Calculated Debye temperatures for crystals of three elements

Below are the Debye temperatures for 15 crystals of three elements, calculated with SevenNet-0 as implemented in SevenNet. The mean atomic mass given in the table is derived from the formula alone.

| crystal | structure | elastic Debye temperature (K) | mean atomic mass (u) |
|---|---|---|---|
| Sr2MgSb2 | Cmc2_1 | 173.7 | 88.61 |
| Mg3ZnSe4 | Cmmm | 302.0 | 56.77 |
| Ca3MgTe8 | R-3 | 91.5 | 97.11 |
| NbNiSi | P4_222 | 277.4 | 59.89 |
| HfNbO4 | I4_1/amd | 443.5 | 55.90 |
| ZrHf3Al12 | Amm2 | 291.6 | 59.40 |
| VGeO4 | Cmmm | 602.5 | 31.26 |
| FeCoF4 | Cmmm | 340.9 | 31.80 |
| GaInSb2 | F-43m | 161.0 | 107.02 |
| Al4As3P | Pm-3m | 389.7 | 45.46 |
| Zn3CdO4 | Cm | 333.1 | 46.57 |
| YScN2 | P4/mmm | 622.1 | 40.47 |
| Ta2W3C5 | P-6m2 | 423.0 | 97.35 |
| HfVO4 | Pc | 440.8 | 48.90 |
| BaGa3Sn2 | P-3m1 | 94.5 | 97.32 |

YScN2 has the highest Debye temperature in the table at 622.1 K, while Ca3MgTe8 has the lowest at 91.5 K. On the whole, a higher mean atomic mass goes along with a lower Debye temperature in this set. This does not hold for Ta2W3C5 and ZrHf3Al12: the mean atomic mass of Ta2W3C5 is higher (97.35 u compared with 59.40 u), but its Debye temperature is higher, 423.0 K against 291.6 K. The same happens with HfNbO4 and FeCoF4, where HfNbO4 has a higher mean atomic mass of 55.90 u against 31.80 u for FeCoF4 and still ends up with a higher Debye temperature, 443.5 K as opposed to 340.9 K.